## Data on Poisson's ratio, transverse speed of sound and formation energy for crystals that contain magnesium

Values of Poisson's ratio, transverse speed of sound and formation energy are given for 12 crystals that contain magnesium. All were calculated with MACE-MPA-0 in MACE 0.3.16.

```
crystal      structure  Poisson's ratio  transverse speed of sound (km/s)  formation energy (eV/atom)
MgZnAlCuTe4        I-4            0.322                              1.94                      -0.523
MgInAgSe3           Cm            0.358                              1.66                      -0.694
Y2Mg3P4          P-43m            0.384                              2.41                      -0.706
Mg2SiSnN4          I-4            0.276                              4.22                      -0.780
MgPbSeS           Pmm2            0.300                              1.79                      -0.814
Ba2MgAs2        Cmc2_1            0.266                              2.02                      -1.025
MgSc4ZnS8        F-43m            0.332                              3.05                      -1.693
MgIn4CdO8        F-43m            0.323                              2.85                      -1.807
Mg2ZnCdO4         Amm2            0.366                              2.53                      -2.017
Mg5CuO6           Cmmm            0.244                              4.90                      -2.451
MgBe3O4             Pm            0.279                              5.58                      -2.744
Mg2Al3InO8          Cm            0.315                              4.15                      -2.754
```

A higher formation energy mostly goes with a lower transverse speed of sound in this set. The tendency does not hold in every case. Compare Mg2SiSnN4 and Mg2ZnCdO4: the former has the higher formation energy (-0.780 eV/atom against -2.017 eV/atom), but its transverse speed of sound is higher (4.22 km/s against 2.53 km/s). The 5 crystals that contain oxygen have a mean formation energy of -2.355 eV/atom, the remaining ones a mean of -0.891 eV/atom.